### Calculated ionisation energy, electron affinity and band gap for films that contain oxygen

Listed below are 11 films that contain oxygen with their ionisation energy, electron affinity and band gap, all calculated in SIESTA 5.4.2 with LDA. All structures come from an earlier relaxation with PBE.

| crystal | crystal structure | film | ionisation energy (eV) | electron affinity (eV) | band gap (eV) |
|---|---|---|---|---|---|
| Ta2O5(010) | Pmmn | 19.7 Å | 5.8 | 4.9 | 0.9 |
| ScInO3(11-20) | R3c | 8.2 Å | 6.8 | 4.9 | 1.9 |
| In2O3(100) | C2/m | 12.9 Å | 6.7 | 6.0 | 0.7 |
| ZrO2(100) | Pca2_1 | 10.6 Å | 7.3 | 3.7 | 3.6 |
| ZnBeO2(110) | I-42d | 6.1 Å | 6.7 | 3.9 | 2.7 |
| Mg3ZnO4(100) | I4/mmm | 8.5 Å | 5.1 | 2.6 | 2.5 |
| CaZrO3(100) | Pnma | 11.6 Å | 6.2 | 2.4 | 3.8 |
| In2Ge2O7(110) | C2/m | 16.0 Å | 7.5 | 6.2 | 1.3 |
| Y2O3(0001) | R-3c | 5.1 Å | 3.6 | 0.9 | 2.6 |
| Li2NbBiO6(11-20) | R-3 | 7.9 Å | 7.2 | 6.5 | 0.8 |
| ZrTiPb2O6(010) | Amm2 | 4.0 Å | 5.0 | 3.6 | 1.4 |

At 6.5 eV, the electron affinity of Li2NbBiO6(11-20) is the largest in the table. That of Y2O3(0001), at 0.9 eV, is the smallest. As a rule, the electron affinity is smaller where the band gap is larger, with some exceptions.

ZrO2(100) has a larger band gap than Mg3ZnO4(100) (3.6 eV against 2.5 eV). Its electron affinity, at 3.7 eV, is nevertheless larger than the 2.6 eV of Mg3ZnO4(100). For the 3 crystals that contain indium, the mean electron affinity comes to 5.7 eV. For the others it comes to 3.6 eV.